The table below lists the maximum atomic spin moment, surface energy and work function of 11 films with (110) faces. I calculated all values with PBEsol in GPAW.

| crystal | crystal structure | film | max. spin moment of an atom (μB) | surface energy (J/m²) | work function (eV) |
|---|---|---|---|---|---|
| MnAu4(110) | I4/m | 9.1 Å | 3.88 | 1.392 | 5.00 |
| CoNiPd2(110) | Pmm2 | 4.3 Å | 2.00 | 1.833 | 5.14 |
| TiCo(110) | CsCl type | 16.6 Å | 0.74 | 1.973 | 4.19 |
| FeCo2Ge(110) | Heusler | 4.0 Å | 2.81 | 1.986 | 4.74 |
| AlFeCoNi(110) | P4mm | 4.1 Å | 2.76 | 2.017 | 4.82 |
| Fe2CoNi(110) | P4/mmm | 6.1 Å | 2.86 | 2.306 | 4.97 |
| V2FeRu(110) | P4/mmm | 4.1 Å | 0.00 | 2.602 | 4.64 |
| FeCo(110) | CsCl type | 5.9 Å | 2.82 | 2.669 | 4.99 |
| V2MnCo(110) | P4/mmm | 4.0 Å | 0.00 | 2.695 | 4.70 |
| TiNi2W(110) | P4/mmm | 5.6 Å | 0.35 | 2.702 | 4.18 |
| Fe(110) | bcc | 17.7 Å | 2.43 | 2.918 | 4.97 |

In this table CoNiPd2(110) has the largest work function, 5.14 eV, and TiNi2W(110) the smallest, 4.18 eV. Crystals with a larger work function mostly have a larger maximum atomic spin moment as well. The tendency does not hold for CoNiPd2(110) and Fe2CoNi(110): although the work function of CoNiPd2(110) (5.14 eV) is larger than that of Fe2CoNi(110) (4.97 eV), the maximum atomic spin moment of CoNiPd2(110) (2.00 μB) is smaller than that of Fe2CoNi(110) (2.86 μB).